**Band gap, Debye temperature and Poisson's ratio for a set of crystals that contain cadmium**

This table contains band gap, Debye temperature and Poisson's ratio of 9 crystals that contain cadmium. The values come from r2SCAN calculations run in the unnamed plane-wave code.

\begin{tabular}{lrrrr}
\hline
crystal & structure & band gap (eV) & elastic Debye temperature (K) & Poisson's ratio \\
\hline
Mg2CdO3 & P2\_1/m & 2.635 & 608.70 & 0.2599 \\
ZnCdSnO4 & Pmma & 1.140 & 405.60 & 0.3424 \\
CdS & rock salt & 0.753 & 311.90 & 0.2969 \\
Ga2CdS4 & I-4 & 2.724 & 283.42 & 0.2731 \\
ZnCdO2 & P-4m2 & 0.370 & 281.10 & 0.4069 \\
YCd4BiO4 & P4/mmm & 0.000 & 248.24 & 0.3460 \\
Zn3CdTe2Se2 & Fmm2 & 1.237 & 226.47 & 0.3109 \\
MgCdHgSe3 & P3m1 & 0.657 & 181.47 & 0.3616 \\
CdHgTeS & P-4m2 & 0.150 & 146.50 & 0.3856 \\
\hline
\end{tabular}

A higher Poisson's ratio mostly goes with a smaller band gap in this table. Compared with YCd4BiO4, ZnCdO2 has a higher Poisson's ratio (0.4069 against 0.3460) but a larger band gap (0.370 eV against 0.000 eV), contrary to the tendency. Similar Poisson's ratio does not imply similar band gap: ZnCdSnO4 (0.3424, 1.140 eV) and YCd4BiO4 (0.3460, 0.000 eV) are an example.